### Calculated band gap and formation energy of crystals of space group Imm2 that contain bromine

Here are the calculated band gap and formation energy of 7 crystals of space group Imm2 that contain bromine. Method: PBEsol, run in VASP 6.6.1. Unlike the other columns, the mean atomic mass follows directly from the formula.

```
crystal	mean atomic mass (u)	band gap (eV)	formation energy (eV/atom)
CsRbPbI5Br	126.7	0.00	-1.040
K2OsBr2Cl4	63.3	0.00	-1.135
CsRbSnI5Br	116.8	0.00	-1.140
CsRbTl2BrCl5	88.4	0.64	-1.311
CsRbGa2BrCl5	61.5	1.12	-1.419
CsRbIn2BrCl5	70.5	1.07	-1.445
CsRbAl2BrCl5	52.9	1.56	-1.516
```

A larger band gap tends to go with a lower formation energy. Not all crystals follow this. CsRbGa2BrCl5 has a larger band gap than CsRbIn2BrCl5, 1.12 eV against 1.07 eV. Its formation energy, -1.419 eV/atom, is still higher than the -1.445 eV/atom of CsRbIn2BrCl5.